The calculations used PBE as implemented in VASP. They were carried out for 13 crystals that contain gold. The table gives the resulting maximum zone-centre phonon frequency without LO shift and mean nearest-neighbour distance.

```
crystal	max. phonon at Γ, no LO shift (cm⁻¹)	mean nearest-neighbour distance (Å)
CoAuSi2 (Pmc2_1)	379.53	2.3230
InAuP2 (P-4m2)	332.21	2.4701
ZnAlAu (half-Heusler)	216.59	2.6318
In3Ni2Au (Cmmm)	211.10	2.6949
NiAu2Pd (P4/mmm)	204.54	2.7139
CuAuSn2 (Pnnm)	195.59	2.7217
In2CuAu (P-3m1)	190.43	2.7074
NiAgAu2 (F-43m)	159.84	2.7639
Ag2AuSb (P3m1)	147.84	2.9354
Ga2Au (antifluorite)	135.56	2.6865
CdAu3 (Cu3Au type)	133.11	2.9726
TiAu (CsCl type)	126.22	2.8345
Ag2AuSn (Heusler)	116.45	2.9446
```

Sorted by mean nearest-neighbour distance, the table starts with CoAuSi2 at 2.3230 Å. It ends with CdAu3 at 2.9726 Å. Where the maximum zone-centre phonon frequency without LO shift is higher, the mean nearest-neighbour distance is mostly smaller. An exception appears with CuAuSn2 and Ga2Au. With 195.59 cm⁻¹, CuAuSn2 has the higher maximum zone-centre phonon frequency without LO shift, while Ga2Au has 135.56 cm⁻¹. The mean nearest-neighbour distance of CuAuSn2, 2.7217 Å, is larger than the 2.6865 Å of Ga2Au.